# The net spin moments per atom of crystals that contain tungsten

The following data cover 8 crystals that contain tungsten. Their net spin moments per atom were calculated with rSCAN, using VASP 6.6.1. Before these calculations, the crystal structures were relaxed with PBE. Unlike the other values, the mean atomic mass is fixed by the formula and was not calculated.

| crystal | structure | net moment per atom (μB) | mean atomic mass (u) |
|---|---|---|---|
| VWO4 | Pmn2_1 | 0.3 | 49.8 |
| Fe3W2MoGe2 | Pmmm | 0.9 | 97.1 |
| MnW | Cmmm | 1.0 | 119.4 |
| TiAl2Co4W | P4/mmm | 0.5 | 65.2 |
| Fe3WMo2Ge2 | Pmm2 | 0.9 | 86.1 |
| V3WO8 | Pmmm | 0.4 | 38.7 |
| VWN2 | P4/mmm | 0.4 | 65.7 |
| Fe3W3Ge2 | Pmmm | 0.9 | 108.0 |

The values of net spin moment per atom span the interval between VWO4, with 0.3 μB, and MnW, with 1.0 μB. The mean atomic masses and net spin moments per atom broadly rise together: crystals with a higher mean atomic mass mostly show a larger net spin moment per atom. VWO4 is an exception: its mean atomic mass is higher than that of V3WO8 (49.8 u against 38.7 u), yet its net spin moment per atom is smaller (0.3 μB against 0.4 μB). For the 3 crystals that contain vanadium, the net spin moment per atom averages 0.4 μB. The remaining entries average 0.8 μB. The calculations do not indicate whether all the crystals can be prepared, and some have so far existed only on paper.